We calculated the maximum gap near the Fermi level and change in volume per atom of 12 lead-doped crystals. The method was PBE. The program was Quantum ESPRESSO. The results are collected in the table below.

| crystal | crystal structure | defect | max. gap near the Fermi level (eV) | change in volume (%) |
|---|---|---|---|---|
| LiNbO3 | R-3 | Pb-doped, cell of 40 atoms | 2.59 | 6.56 |
| NaLiNb2O6 | R3 | Pb-doped, cell of 40 atoms | 2.22 | 4.36 |
| InAgS2 | I-42d | Pb-doped, cell of 32 atoms | 0.56 | 3.59 |
| Cu5Ag3O4 | P2/m | Pb-doped, cell of 24 atoms | 0.51 | 2.94 |
| Al4AsP3 | Amm2 | Pb-doped, cell of 32 atoms | 0.81 | 2.60 |
| YSc4N5 | Immm | Pb-doped, cell of 30 atoms | 0.23 | 2.60 |
| AlInCu2O4 | R-3m | Pb-doped, cell of 32 atoms | 0.84 | 2.36 |
| In2O3 | R-3c | Pb-doped, cell of 30 atoms | 0.34 | 1.91 |
| Sc2AlInN4 | P2/m | Pb-doped, cell of 32 atoms | 1.33 | 1.73 |
| AlGaIn2N4 | I-4 | Pb-doped, cell of 32 atoms | 0.53 | 1.58 |
| AlIn3O6 | R3 | Pb-doped, cell of 40 atoms | 0.88 | 1.21 |
| SrTiO3 | P4mm | Pb-doped, cell of 30 atoms | 2.05 | 1.07 |

The maximum gap near the Fermi level is largest for Pb-doped LiNbO3. Its value is 2.59 eV. The maximum gap near the Fermi level is smallest for Pb-doped YSc4N5. Its value is 0.23 eV. The maximum gap near the Fermi level does not rise or fall in any clear way with the change in volume per atom. For these crystals, the two seem unrelated.